# Computed density of states near the Fermi level and maximum shift of a host atom across cobalt vacancies in crystals that contain cobalt

This section collects density of states near the Fermi level and maximum shift of a host atom for 9 cobalt vacancies in crystals that contain cobalt. The values are results of r2SCAN calculations carried out with VASP 6.6.1.

| crystal | crystal structure | defect | DOS within 0.4 eV of the Fermi level (states/eV per atom) | max. shift of a host atom (Å) |
|---|---|---|---|---|
| TiCo2 | cubic Laves | Co vacancy, cell of 23 atoms | 1.1 | 0.12 |
| Al5Co2 | P6_3/mmc | Co vacancy (6-fold site), cell of 27 atoms | 0.3 | 0.10 |
| TaCo2Ru | P4/mmm | Co vacancy, cell of 31 atoms | 1.0 | 0.08 |
| FeCo | CsCl type | Co vacancy, cell of 31 atoms | 0.4 | 0.07 |
| AlCo | CsCl type | Co vacancy, cell of 31 atoms | 0.4 | 0.06 |
| HfCo2 | cubic Laves | Co vacancy, cell of 23 atoms | 0.9 | 0.05 |
| CoNi | R-3m | Co vacancy, cell of 31 atoms | 1.0 | 0.04 |
| CoBi | NiAs type | Co vacancy, cell of 31 atoms | 0.8 | 0.02 |
| Zr4Co7Ge6 | Im-3m | Co vacancy (6-fold site), cell of 33 atoms | 0.5 | 0.02 |

Comparing the density of states near the Fermi level with the maximum shift of a host atom across the table reveals no consistent pattern.